A look at elastic constant C33 and shear modulus across crystals that contain iron

This table lists elastic constant C33 and shear modulus for 14 crystals that contain iron, all calculated with PET-OMat-S in UPET 0.3.1.

```
crystal,structure,C33 (GPa),shear modulus (GPa)
Fe5Co6CuPt2,P4mm,208.8,68
ScFe3B2,P6/mmm,211.5,76
NaFeBi2O6,R3,123.3,46
Fe2Co3Pt,P-3m1,355.6,68
Mn2Fe2Co,I4mm,221.8,86
ScCrFeCoO6,R3,255.4,91
Mn3Fe4Pt,P4/mmm,173.6,53
Fe6Co6NiPt,P4mm,198.5,63
AlFeCo2,P4/mmm,266.2,99
Fe2NCl,P3m1,90.5,34
MnFe3Pd4,I4/mmm,221.3,60
FeCo3,P-3m1,252.2,55
MnFeP,P4/nmm,271.0,90
Fe2Ni2Pt5Si,P4/mmm,250.0,57
```

There's a general trend here: the higher the shear modulus, the higher the elastic constant C33, more or less. It doesn't hold for Fe5Co6CuPt2 compared with FeCo3. Its shear modulus is higher (68 GPa against 55 GPa), yet its elastic constant C33, at 208.8 GPa, is lower than that of FeCo3, at 252.2 GPa. Of all the crystals listed, AlFeCo2 comes out with the highest shear modulus, 99 GPa, while Fe2NCl has the lowest, 34 GPa.